Below are electron affinity and minimum direct gap of 8 films with (010) faces. All values come from PBEsol+D3(BJ) calculations in SIESTA. The crystal structures were relaxed beforehand with PBE.

| crystal | crystal structure | film | electron affinity (eV) | minimum direct gap (eV) |
|---|---|---|---|---|
| Mg2ZnO3(010) | Immm | 4.3 Å | 2.479 | 2.50 |
| Al3GaAs3P(010) | Cm | 8.0 Å | 4.156 | 1.46 |
| MgBe3O4(010) | Cm | 7.1 Å | 1.641 | 4.27 |
| Zn3HgS4(010) | Cm | 9.8 Å | 3.813 | 1.99 |
| GaIn3N4(010) | Cm | 8.7 Å | 4.810 | 0.51 |
| SiGeO4(010) | Cmmm | 12.4 Å | 5.910 | 1.94 |
| GaIn2SbAs2(010) | Imm2 | 6.5 Å | 4.167 | 0.72 |
| Ga3Sb2As(010) | Imm2 | 19.3 Å | 4.264 | 0.21 |

The electron affinity is largest for SiGeO4(010), at 5.910 eV, and smallest for MgBe3O4(010), at 1.641 eV. Crystals with a larger minimum direct gap mostly have a smaller electron affinity. The trend does not hold for SiGeO4(010) and GaIn2SbAs2(010). With 1.94 eV against 0.72 eV, the minimum direct gap of SiGeO4(010) is larger, while its electron affinity, 5.910 eV against 4.167 eV, is larger.